**Distance to the site's neighbours and substitution energy of point defects in crystals that contain iridium**

We calculated the distance to the site's neighbours and substitution energy of 12 point defects in crystals that contain iridium with r2SCAN+rVV10. The calculations used the unnamed code. The table gives the results.

```
crystal        crystal structure                      defect  mean distance to neighbours (Å)  substitution energy (eV)
NiIr2RuSi8                  Cmmm  Ga-doped, cell of 24 atoms                             2.58                      2.50
NbIr                      P4/mmm  Hf-doped, cell of 32 atoms                             2.86                     -0.58
Ir5Sn7                      I4mm  Pt-doped, cell of 36 atoms                             2.80                     -0.33
Ti2Al2Cu2PtIr              P-4m2  Pb-doped, cell of 32 atoms                             2.79                      2.17
Ir3W                    P6_3/mmc  Ni-doped, cell of 24 atoms                             2.70                      0.59
VIr3                  Cu3Au type  Pt-doped, cell of 32 atoms                             2.70                      0.12
IrO2                    P4_2/mnm   V-doped, cell of 24 atoms                             1.94                     -5.05
Ti2Al2NiCu2Ir              P-4m2  Cd-doped, cell of 32 atoms                             2.66                      1.33
Zr2AuIrSn2                   R3m  Ru-doped, cell of 24 atoms                             2.71                      1.51
CrIr3                 Cu3Au type   W-doped, cell of 32 atoms                             2.70                     -0.44
CuIrGeS4                    Imma  Si-doped, cell of 28 atoms                             2.33                     -0.86
Co3IrSi4                      R3  Cu-doped, cell of 32 atoms                             2.55                      1.56
```

For substitution energy, Ga-doped NiIr2RuSi8 stands at the top with 2.50 eV. V-doped IrO2 stands at the bottom with -5.05 eV. In this table, substitution energy and distance to the site's neighbours show no clear relation.

The defects are neutral, and their energies are given for exchange of atoms with the pure elements.